# Mean nearest-neighbour distance, work function, density of states near the Fermi level and net spin moment per atom of films that contain palladium

The following table holds 18 films that contain palladium. For each of them the mean nearest-neighbour distance, work function, density of states near the Fermi level and net spin moment per atom were calculated with PBEsol, and the program used was the unnamed code.

\begin{tabular}{lrrrrrr}
\hline
crystal & crystal structure & film & mean nearest-neighbour distance (Å) & work function (eV) & DOS within 0.2 eV of the Fermi level (states/eV per atom) & net moment per atom (μB) \\
\hline
CoNiPd(11-20) & P3m1 & 6.5 Å & 2.40 & 4.646 & 1.181 & 0.99 \\
Fe6PdPt(111) & – & 8 Å, Pd at the surface & 2.55 & 4.889 & 1.172 & 2.13 \\
Co2Pd4Si3(010) & Amm2 & 20.6 Å & 2.33 & 4.872 & 0.624 & 0.11 \\
FeCo3Ni3Pd2(11-20) & – & 8 Å, Fe at the surface & 2.37 & 4.294 & 1.164 & 1.26 \\
Mn5Pd3Pt2Ge5(10-10) & – & 10 Å, Pt at the surface & 2.53 & 4.759 & 0.496 & 1.19 \\
Ni5Pd(100) & C2/m & 7.5 Å & 2.39 & 4.660 & 1.711 & 0.64 \\
Fe3Co5Pd2(110) & – & 10 Å, Pd at the surface & 2.38 & 5.100 & 0.887 & 1.74 \\
MnFePdSi(110) & F-43m & 4.1 Å & 2.40 & 4.606 & 0.857 & 1.28 \\
CoPd(11-20) & WC type & 4.0 Å & 2.38 & 4.785 & 1.371 & 1.14 \\
NiPd(10-10) & R-3m & 5.4 Å & 2.48 & 4.913 & 1.672 & 0.58 \\
Fe2Ni3PdB3(010) & – & 8 Å, Pd at the surface & 2.02 & 4.532 & 0.693 & 0.44 \\
Ti3Au2Pd(110) & – & 7 Å, Pd at the surface & 2.61 & 4.057 & 1.172 & 0.30 \\
Mn2Ni3Pd(100) & – & 8 Å, Mn at the surface & 2.45 & 3.840 & 0.884 & 1.72 \\
Co2NiPd(11-20) & R-3m & 5.1 Å & 2.37 & 4.676 & 1.354 & 1.12 \\
Fe3CoNiPd(010) & Amm2 & 3.6 Å & 2.39 & 4.705 & 1.089 & 1.93 \\
Ni6PdPt(110) & – & 8 Å, Pt at the surface & 2.45 & 5.380 & 1.724 & 0.62 \\
Fe3NiPdPt(010) & Amm2 & 3.7 Å & 2.43 & 4.818 & 0.856 & 1.78 \\
Ni5Pd3Ru2(110) & – & 9 Å, Ru at the surface & 2.53 & 5.043 & 1.410 & 0.81 \\
\hline
\end{tabular}

The net spin moment per atom is largest for Fe6PdPt(111), at 2.13 μB, and smallest for Co2Pd4Si3(010), at 0.11 μB. The density of states near the Fermi level and the net spin moment per atom do not appear to be related in any clear way here.